The maximum shift of a host atom, defect formation energy and outward shift of the neighbours of 15 sodium vacancies have been calculated with SevenNet-0, using SevenNet. The results are collected in the following table.

| crystal | crystal structure | defect | max. shift of a host atom (Å) | defect formation energy (eV) | mean outward shift of neighbours (Å) |
|---|---|---|---|---|---|
| Na5ReO6 | C2/m | Na vacancy (site 3 of 3), cell of 35 atoms | 0.204 | 2.395 | 0.074 |
| KNa4Cl5 | Immm | Na vacancy (site 1 of 2), cell of 29 atoms | 0.290 | 3.270 | 0.240 |
| NaAlO2 | R-3m | Na vacancy, +1.2% biaxial strain in the (0001) plane, cell of 27 atoms | 0.096 | 2.728 | 0.046 |
| KNaSb2O6 | R3 | Na vacancy, cell of 39 atoms | 0.284 | 3.238 | 0.053 |
| NaCd3 | Fm-3m | Na vacancy, cell of 31 atoms | 0.379 | −0.178 | −0.379 |
| Na4Li2MnCl8 | I4/mmm | Na vacancy, cell of 29 atoms | 0.316 | 2.933 | 0.014 |
| NaScO2 | R-3m | Na vacancy, cell of 27 atoms | 0.069 | 3.100 | 0.068 |
| Na6GeSe | P-6m2 | Na vacancy (9-fold site), cell of 23 atoms | 0.505 | 0.807 | −0.291 |
| Na4LiF5 | R-3m | Na vacancy (site 1 of 2), cell of 29 atoms | 0.174 | 5.252 | 0.162 |
| NaPt2 | cubic Laves | Na vacancy, cell of 23 atoms | 0.114 | 1.118 | −0.030 |
| Na5AgF6 | P2/m | Na vacancy (site 3 of 3), cell of 23 atoms | 0.235 | 3.911 | 0.132 |
| NaLaSeO | R3m | Na vacancy, cell of 27 atoms | 0.128 | 1.926 | 0.051 |
| NaS2 | I-42d | Na vacancy (4-fold site), cell of 23 atoms | 0.560 | 1.985 | 0.113 |
| NaAlSi | P4/nmm | Na vacancy, cell of 23 atoms | 0.142 | 0.750 | −0.047 |
| NaRhO2 | R-3m | Na vacancy, cell of 27 atoms | 0.067 | 1.898 | 0.064 |

- The largest outward shift of the neighbours in the table is found for the Na vacancy in KNa4Cl5 (0.240 Å), the smallest for the Na vacancy in NaCd3 (−0.379 Å).
- Where the outward shift of the neighbours is larger, the defect formation energy is mostly higher too.
- An exception is found in the Na vacancy in NaS2 and the Na vacancy in KNaSb2O6: the outward shift of the neighbours of the Na vacancy in NaS2 is larger (0.113 Å against 0.053 Å), yet its defect formation energy is lower (1.985 eV against 3.238 eV).
- A deviation of the same kind is observed for the Na vacancy in NaRhO2 relative to the Na vacancy in Na4Li2MnCl8. The outward shift of the neighbours of the Na vacancy in NaRhO2 is larger, at 0.064 Å against 0.014 Å, but a lower defect formation energy is obtained for it (1.898 eV against 2.933 eV).

Only neutral defects are treated, and the energies are stated for exchange of atoms with the pure elements.